## Table of crystals of space group R3m with their density, formation energy and volume per atom

For 13 crystals of space group R3m, the table gives the density, formation energy and volume per atom that PBE calculations in VASP yield.

| crystal | density (g/cm³) | formation energy (eV/atom) | volume per atom (Å³) |
|---|---|---|---|
| Mg3PbS4 | 3.288 | −1.12 | 25.8 |
| ZrVCN | 6.519 | −0.98 | 10.7 |
| Ga5AsP4 | 4.249 | −0.40 | 21.4 |
| TaNb2WP4 | 8.506 | −0.34 | 16.5 |
| Pt3Pb2TeS | 11.541 | −0.28 | 23.8 |
| Pt3Sn2TeS | 10.362 | −0.28 | 22.5 |
| In2Pd | 8.618 | −0.22 | 21.6 |
| Ni3IrSn4 | 9.965 | −0.11 | 17.6 |
| AgPb4Se4S4 | 6.072 | −0.06 | 29.0 |
| In6BAs7 | 5.287 | −0.05 | 27.5 |
| B4AsPN2 | 3.922 | −0.04 | 9.4 |
| AlIn4P2N3 | 5.274 | −0.03 | 18.6 |
| Si9Ge5 | 3.399 | 0.02 | 21.5 |

Of all entries, AgPb4Se4S4 has the largest volume per atom, at 29.0 Å³, and B4AsPN2 the smallest volume per atom, at 9.4 Å³. We find no clear pattern between the volume per atom and the density in these crystals.

Dividing the mean atomic mass, in u, by the volume per atom, in Å³, and multiplying by 1.6605 gives the density in g/cm³. Crystals that contain nitrogen, 3 in this table, reach a mean volume per atom of 12.9 Å³, while the others average 22.7 Å³.